# Band gap, elastic constant C44 and bulk modulus for crystals of three elements

This table holds calculated band gap, elastic constant C44 and bulk modulus for 12 crystals of three elements. The method was PBE+D3(BJ), and the program was VASP.

```
crystal,band gap (eV),C44 (GPa),bulk modulus (GPa)
CdSnO2 (I4mm),0.7,17.6,80.5
GaInS2 (P6_3mc),1.0,10.0,32.0
CdGeBr6 (R3),1.3,4.5,14.2
Sb2Te2Se (R3m),0.2,37.6,42.2
Mg2PI (R3m),1.2,5.6,28.8
WPBr (R3m),0.0,37.4,68.4
CdGeCl6 (R3),2.5,4.3,15.3
WMoTe4 (P-6m2),0.6,30.6,48.4
Be2SbI (P3m1),0.3,13.6,28.1
ZnSnBr6 (R3),1.9,4.7,15.1
Sc2TeSe2 (R3m),0.2,16.4,37.8
Cd2BrCl3 (P3m1),2.9,5.9,21.1
```

In most cases, where the bulk modulus is higher, the elastic constant C44 is higher. The trend fails for CdSnO2 against Sb2Te2Se. Bulk modulus: 80.5 GPa and 42.2 GPa. Elastic constant C44: 17.6 GPa and 37.6 GPa. The elastic constant C44 of CdSnO2 is lower despite the higher bulk modulus.

Group 1: the 3 crystals that contain tellurium, mean elastic constant C44 28.2 GPa. Group 2: all others, mean elastic constant C44 11.5 GPa. The elastic constant C44 is highest for Sb2Te2Se and lowest for CdGeCl6. The two values are 37.6 GPa and 4.3 GPa.

Measured band gaps are usually larger than those calculated with PBE+D3(BJ).